We calculated the outward shift of the neighbours and defect formation energy of 12 zirconium vacancies with PBE, using Quantum ESPRESSO. The results are summarized in the table.

| crystal | crystal structure | defect | mean outward shift of neighbours (Å) | defect formation energy (eV) |
|---|---|---|---|---|
| ZrAl3 | I4/mmm | Zr vacancy, cell of 35 atoms | −0.053 | 1.04 |
| ZrMoSi | Fmmm | Zr vacancy, cell of 23 atoms | −0.087 | 1.76 |
| Zr10Al6O | P-31m | Zr vacancy (site 3 of 3), cell of 33 atoms | −0.139 | 2.16 |
| ZrTi2N3 | P-3m1 | Zr vacancy, cell of 23 atoms | 0.048 | 2.65 |
| ZrTiH2 | P-4m2 | Zr vacancy, cell of 31 atoms | −0.135 | 2.76 |
| Zr4H7O | P-43m | Zr vacancy, cell of 23 atoms | 0.077 | 2.85 |
| ZrNbO4 | P-4m2 | Zr vacancy, cell of 23 atoms | 0.337 | 4.10 |
| ZrTaC2 | P4/mmm | Zr vacancy, cell of 31 atoms | 0.028 | 6.53 |
| ZrO2 | I4_1/amd | Zr vacancy, cell of 29 atoms | 0.218 | 6.98 |
| Zr2HfGeS8 | P-42m | Zr vacancy, cell of 23 atoms | 0.080 | 7.28 |
| ZrTiO4 | I-4m2 | Zr vacancy, cell of 29 atoms | 0.173 | 15.81 |
| BaZrO3 | Cmmm | Zr vacancy, +0.8% biaxial strain in the (110) plane, cell of 29 atoms | 0.149 | 16.03 |

The largest outward shift of the neighbours in the table belongs to the Zr vacancy in ZrNbO4, at 0.337 Å, and the smallest to the Zr vacancy in Zr10Al6O, at −0.139 Å. On the whole, the outward shift of the neighbours and the defect formation energy rise together: a larger outward shift of the neighbours mostly goes with a higher defect formation energy. For the Zr vacancy in ZrNbO4 and the Zr vacancy in Zr2HfGeS8, the relation is reversed. The outward shift of the neighbours of the Zr vacancy in ZrNbO4 is larger (0.337 Å against 0.080 Å), but its defect formation energy is lower (4.10 eV against 7.28 eV). On average, the outward shift of the neighbours is 0.136 Å for the 6 crystals that contain oxygen, and −0.020 Å for the rest. The defects here carry no charge, and the energies assume exchange of atoms with the pure elements.